Below are formation energy and band gap for 13 crystals that contain scandium. They come from calculations with PBE, carried out in GPAW 26.7.0. The mean atomic masses were worked out from the formulas alone. With PBE, calculated band gaps tend to come out smaller than the measured values.

| crystal | formation energy (eV/atom) | band gap (eV) | mean atomic mass (u) |
|---|---|---|---|
| ScTi6Sn6 (P6/mmm) | -0.399 | 0.00 | 80.3 |
| ScAlAg2 (Heusler) | -0.342 | 0.00 | 71.9 |
| Sc2FeSe4 (spinel) | -1.208 | 0.00 | 65.9 |
| Lu2ScAl9 (P-3m1) | -0.420 | 0.00 | 53.1 |
| YSc2In2N5 (Imm2) | -0.941 | 1.27 | 47.8 |
| ScInN2 (P-3m1) | -0.776 | 0.73 | 46.9 |
| ScInO3 (P2/m) | -2.382 | 1.43 | 41.6 |
| Sc2Al3In3N8 (Cmm2) | -0.789 | 1.55 | 39.2 |
| KScNb2O6 (Amm2) | -2.563 | 0.00 | 36.6 |
| YScAlN3 (Pmmm) | -1.383 | 0.58 | 33.8 |
| YSc2AlN4 (Cccm) | -1.486 | 0.48 | 32.7 |
| ScTiN2 (Pmmn) | -1.807 | 0.00 | 30.2 |
| ScAlN2 (P-3m1) | -1.464 | 0.34 | 25.0 |

- Broadly, a higher mean atomic mass comes with a higher formation energy in this table, although the pattern is not strict.
- Compare KScNb2O6 and ScAlN2: mean atomic mass 36.6 u and 25.0 u, formation energy -2.563 eV/atom and -1.464 eV/atom. Here the crystal with the higher mean atomic mass has the lower formation energy, against the trend.
- Sc2FeSe4 likewise does not follow the pattern when set beside ScInN2. With 65.9 u against 46.9 u, its mean atomic mass is higher, while its formation energy is lower: -1.208 eV/atom for Sc2FeSe4 and -0.776 eV/atom for ScInN2.
- Of all entries, ScAlAg2 shows the highest formation energy (-0.342 eV/atom) and KScNb2O6 the lowest (-2.563 eV/atom).